# Electron affinity, minimum direct gap and ionisation energy for a set of films with (10-10) faces that contain selenium

Listed here are electron affinity, minimum direct gap and ionisation energy for 10 films with (10-10) faces that contain selenium. They were obtained from calculations with GPAW 26.7.0 at the PBE level. Structures were taken from a prior relaxation with PBEsol.

\begin{tabular}{lrrrrr}
\hline
crystal & crystal structure & film & electron affinity (eV) & minimum direct gap (eV) & ionisation energy (eV) \\
\hline
ZnSe(10-10) & wurtzite & 10.4 Å & 3.84 & 1.813 & 5.7 \\
Zn3Te2Se(10-10) & – & 11 Å, Se at the surface & 3.79 & 1.593 & 5.4 \\
Zn2CdSe3(10-10) & P6\_3mc & 7.1 Å & 3.98 & 1.585 & 5.6 \\
Al6SeC3S2(10-10) & – & 10 Å, Al at the surface & 3.15 & 1.574 & 4.7 \\
ScAl5SeC3S2(10-10) & – & 10 Å, Sc at the surface & 1.86 & 1.544 & 3.4 \\
CdSe(10-10) & wurtzite & 7.4 Å & 4.30 & 1.355 & 5.7 \\
Cd3Se2S(10-10) & – & 11 Å, S at the surface & 4.56 & 1.340 & 5.9 \\
Al5InSeC3S2(10-10) & – & 10 Å, In at the surface & 3.53 & 0.949 & 4.4 \\
Cd3TeSe2(10-10) & – & 11 Å, Te at the surface & 4.19 & 0.839 & 5.0 \\
Cd4TeSe3(10-10) & – & 15 Å, Te at the surface & 4.42 & 0.653 & 5.1 \\
\hline
\end{tabular}

In general, the electron affinity is larger where the ionisation energy is higher. The relation is a tendency, not a rule. The tendency does not hold for ZnSe(10-10) compared with Cd4TeSe3(10-10). With a higher ionisation energy (5.7 eV, against 5.1 eV for Cd4TeSe3(10-10)), ZnSe(10-10) has a smaller electron affinity, 3.84 eV against 4.42 eV. The 3 crystals that contain carbon have a mean ionisation energy of 4.2 eV. For the others the mean is 5.5 eV. In this table the ionisation energy is highest for Cd3Se2S(10-10) and lowest for ScAl5SeC3S2(10-10), with values of 5.9 eV and 3.4 eV.